## The volume per atom, maximum zone-centre phonon frequency without LO shift and minimum optical phonon frequency of crystals of four elements

We calculated the volume per atom, maximum zone-centre phonon frequency without LO shift and minimum optical phonon frequency of 7 crystals of four elements with MACE-MPA-0, using MACE, and collect the results here.

| crystal | volume per atom (Å³) | max. phonon at Γ, no LO shift (cm⁻¹) | min. optical phonon at Γ (cm⁻¹) |
|---|---|---|---|
| Co2Ni6Pd3Pt (Pmm2) | 12.582 | 243 | 77.5 |
| Mg2CdSnS4 (P4/mmm) | 20.762 | 299 | -36.1 |
| Hf5NbC3N3 (P3m1) | 11.829 | 524 | 63.5 |
| Zr2Hf2CN3 (P3m1) | 12.244 | 631 | 86.6 |
| HfIr2WO8 (Pmmm) | 11.835 | 719 | 55.9 |
| HfVGe2O8 (C222) | 11.967 | 763 | 109.9 |
| AlAgMo2O8 (P2) | 11.730 | 806 | -45.3 |

The volume per atom is largest for Mg2CdSnS4, with 20.762 Å³, and smallest for AlAgMo2O8, with 11.730 Å³. As a rule, the maximum zone-centre phonon frequency without LO shift is lower where the volume per atom is larger, with some exceptions.

Compare HfVGe2O8 and Hf5NbC3N3. The volume per atom is larger for HfVGe2O8 (11.967 Å³ against 11.829 Å³), but the maximum zone-centre phonon frequency without LO shift of HfVGe2O8 is higher (763 cm⁻¹ against 524 cm⁻¹), contrary to the trend. Averaged over the 4 crystals that contain hafnium, the volume per atom is 11.969 Å³. For the rest of the table it is 15.025 Å³. A similar volume per atom does not mean a similar maximum zone-centre phonon frequency without LO shift. For Hf5NbC3N3 and AlAgMo2O8 the volume per atom is 11.829 Å³ and 11.730 Å³, but the maximum zone-centre phonon frequency without LO shift is 524 cm⁻¹ and 806 cm⁻¹.

If you see a negative phonon frequency in this table, read it as an imaginary frequency. It means the structure would not stay in this form.